Listed are 15 crystals of three elements with their density of states near the Fermi level, Drude plasma energy and mean nearest-neighbour distance, as calculated with r2SCAN in the unnamed code.

| crystal | DOS within 0.2 eV of the Fermi level (states/eV per atom) | Drude plasma energy (eV) | mean nearest-neighbour distance (Å) |
|---|---|---|---|
| WMoSi (R3m) | 0.96 | 6.75 | 2.674 |
| Nb2AlN (R-3m) | 0.63 | 3.62 | 2.366 |
| ZrNbC (R3m) | 0.63 | 4.55 | 2.221 |
| ZrTaCu2 (P-6m2) | 0.57 | 4.16 | 2.780 |
| NbRu3Si2 (P4/mmm) | 0.51 | 5.86 | 2.537 |
| SrAl2Ga2 (P-3m1) | 0.46 | 4.76 | 2.712 |
| InAuSn2 (P4/mmm) | 0.38 | 8.78 | 3.202 |
| InNiSb (half-Heusler) | 0.34 | 5.08 | 2.692 |
| SrNiGe3 (I4mm) | 0.33 | 4.80 | 2.547 |
| Ag2AuSb (P3m1) | 0.32 | 8.32 | 2.914 |
| CuAgPt (half-Heusler) | 0.31 | 3.37 | 2.526 |
| InCuAg2 (I4/mmm) | 0.29 | 8.70 | 2.852 |
| ZrNiGe (P6_3mc) | 0.25 | 1.57 | 2.501 |
| InCuPd2 (I4/mmm) | 0.24 | 7.05 | 2.737 |
| CaGaN (P4/nmm) | 0.14 | 4.21 | 2.031 |

The Drude plasma energy ranges from 1.57 eV for ZrNiGe to 8.78 eV for InAuSn2. In most cases, the Drude plasma energy increases as the mean nearest-neighbour distance does. One exception is ZrTaCu2 compared with NbRu3Si2: its mean nearest-neighbour distance is larger (2.780 Å against 2.537 Å), but its Drude plasma energy is lower (4.16 eV against 5.86 eV). Of the crystals listed, 4 contain indium. Their mean Drude plasma energy is 7.40 eV, compared with 4.72 eV for the others.